## Crystals with the cubic perovskite structure: bulk modulus, lattice parameter a, elastic constant C11 and maximum zone-centre phonon frequency without LO shift

The following table holds calculated bulk modulus, lattice parameter a, elastic constant C11 and maximum zone-centre phonon frequency without LO shift for 8 crystals with the cubic perovskite structure. UPET 0.3.1 was used with PET-OMAD-S for all of them.

```
crystal  bulk modulus (GPa)   a (Å)  C11 (GPa)  max. phonon at Γ, no LO shift (cm⁻¹)
SrHfO3                  168  4.0966     355.18                                 577.9
CaTiO3                  183  3.8397     355.01                                 574.2
SrTiO3                  174  3.8898     328.16                                 519.6
NaZnF3                   82  3.9932     145.68                                 469.5
KMgF3                    72  3.9915     137.46                                 468.9
KZnF3                    77  4.0539     134.14                                 415.0
RbZnF3                   78  4.1077     127.41                                 371.3
KMgH3                    35  3.9773      71.94                                1217.9
```

As a rule, a higher elastic constant C11 goes with a higher bulk modulus in this table. Not every pair follows the trend. For KMgF3, the elastic constant C11 is 137.46 GPa and the bulk modulus is 72 GPa. For RbZnF3, they are 127.41 GPa and 78 GPa. So KMgF3 has the higher elastic constant C11 but the lower bulk modulus.